For 15 crystals that contain zinc, we calculated the band gaps with TPSS as implemented in VASP 6.6.1. Before these calculations, the structures were relaxed with r2SCAN, which is a different method. The mean atomic mass in the table is not a result of the calculations. It follows directly from the chemical formula.

| crystal | structure | band gap (eV) | mean atomic mass (u) |
|---|---|---|---|
| ZnHg3Se2S2 | Pmm2 | 0.00 | 111.2 |
| Zn2Cd3Se5 | R3m | 0.82 | 86.3 |
| CaZnGeSb2 | P-6m2 | 0.00 | 84.3 |
| Zn2SbBr | R-3m | 0.00 | 83.1 |
| ZnSe | NiAs type | 0.00 | 72.2 |
| ZnSe | zinc blende | 1.50 | 72.2 |
| ZnSe | rock salt | 0.00 | 72.2 |
| Zn3Se2S | Immm | 0.00 | 64.4 |
| Zn3Si2GeP6 | P31m | 0.00 | 42.6 |
| ZnO | zinc blende | 0.68 | 40.7 |
| MgZnSnO4 | Imma | 1.69 | 38.9 |
| Ca2ZnN2 | I4/mmm | 0.73 | 34.7 |
| MgZn2O3 | I4/mmm | 1.62 | 33.8 |
| MgZnO2 | Cm | 1.88 | 30.4 |
| Mg4Zn2CoNiF16 | P-1 | 1.54 | 27.1 |

Crystals with a larger band gap tend to have a lower mean atomic mass. Zn2Cd3Se5 and Zn3Se2S run against this tendency. Zn2Cd3Se5 has the larger band gap of the two (0.82 eV against 0.00 eV), yet its mean atomic mass is higher (86.3 u against 64.4 u). Separating the 4 crystals that contain magnesium from the rest gives mean band gap values of 1.68 eV and 0.34 eV, respectively.